The minimum direct gap and electron affinity listed here for 6 films with (111) faces that contain silicon are calculated values. We obtained them with PBE in GPAW 26.7.0.

| crystal | crystal structure | film | minimum direct gap (eV) | electron affinity (eV) |
|---|---|---|---|---|
| Si3F(111) | – | 10 Å, H-capped, F at the surface | 1.32 | 5.717 |
| Si3Br(111) | – | 10 Å, H-capped, Br at the surface | 1.45 | 4.460 |
| Si4F(111) | – | 13 Å, H-capped, F at the surface | 1.47 | 5.778 |
| Si3Cl(111) | – | 10 Å, H-capped, Cl at the surface | 1.49 | 4.807 |
| Si(111) | diamond | 12.6 Å, H-capped | 1.65 | 3.776 |
| Si3H(111) | – | 10 Å, H-capped, H at the surface | 1.74 | 3.693 |

Si4F(111) has the largest electron affinity in the table, at 5.778 eV. The smallest electron affinity belongs to Si3H(111), at 3.693 eV. The minimum direct gap and the electron affinity mostly move in opposite directions: a larger minimum direct gap usually comes with a smaller electron affinity. Si4F(111) and Si3F(111) go against this tendency. Si4F(111) has the larger minimum direct gap of the two (1.47 eV against 1.32 eV), yet its electron affinity (5.778 eV) is larger than that of Si3F(111) (5.717 eV).